### Computed density of states near the Fermi level and substitution energy of lead-doped crystals that contain antimony

I ran PBEsol calculations in VASP 6.6.1 for 9 lead-doped crystals that contain antimony, and the table gives the density of states near the Fermi level and substitution energy that came out of them.

```
crystal	crystal structure	defect	DOS within 0.4 eV of the Fermi level (states/eV per atom)	substitution energy (eV)
Ga4Sb3P	P-43m	Pb-doped, cell of 32 atoms	0.13	1.31
Ni3Cu3Sb2	P-4m2	Pb-doped, cell of 32 atoms	0.53	0.94
Sb	R-3m	Pb-doped, cell of 32 atoms	0.27	0.15
Ga2SbP	P3m1	Pb-doped, cell of 36 atoms	0.14	1.18
GaInSbAs	P3m1	Pb-doped, cell of 36 atoms	0.19	0.71
Ti3Sb	Pm-3n	Pb-doped, cell of 32 atoms	1.46	1.21
GaIn2Sb3	P3m1	Pb-doped, cell of 24 atoms	0.13	0.87
GaInSbP	P3m1	Pb-doped, cell of 36 atoms	0.22	0.98
Bi2SbSe3	P-3m1	Pb-doped, cell of 24 atoms	0.50	-0.70
```

If I take the 5 crystals that contain gallium, their densities of states near the Fermi level average 0.16 states/eV per atom. For the rest of the table the average is 0.69 states/eV per atom. If I sort the crystals by substitution energy, the densities of states near the Fermi level show no clear pattern along the list.

The defect energies assume that atoms are exchanged with the pure elements, and the defects carry no charge.